Mean nearest-neighbour distance and bulk modulus across crystals of space group P3m1

The table lists the mean nearest-neighbour distance and bulk modulus of 12 crystals of space group P3m1, which we calculate with PET-OMAD-S in UPET 0.3.1.

| crystal | mean nearest-neighbour distance (Å) | bulk modulus (GPa) |
|---|---|---|
| Ta2NbCN2 | 2.21 | 295.6 |
| InBiTe | 3.07 | 41.3 |
| B3SbAsP | 2.04 | 129.8 |
| HfTa2SiC4 | 2.00 | 190.7 |
| AlIn2SbAs2 | 2.58 | 51.1 |
| B3Sb2As | 2.17 | 113.2 |
| Cu2AuI3 | 2.59 | 46.4 |
| HfMoCO | 2.20 | 240.9 |
| Hg4TeSe2S | 2.63 | 47.7 |
| ZnBeS2 | 2.16 | 84.5 |
| Si3Ge3PbC | 2.25 | 76.2 |
| Zr3Hf2TiN6 | 2.22 | 249.2 |

The data show a broad trend in which the mean nearest-neighbour distance is smaller where the bulk modulus is higher. Ta2NbCN2 departs from this trend: its bulk modulus is higher than that of B3SbAsP (295.6 GPa against 129.8 GPa), yet its mean nearest-neighbour distance is larger (2.21 Å against 2.04 Å). The comparison of Zr3Hf2TiN6 with ZnBeS2 yields another exception. Here Zr3Hf2TiN6 shows the higher bulk modulus, 249.2 GPa against 84.5 GPa, and nonetheless its mean nearest-neighbour distance is larger, 2.22 Å against 2.16 Å. Ta2NbCN2 has the highest bulk modulus in the table (295.6 GPa), and InBiTe has the lowest bulk modulus (41.3 GPa).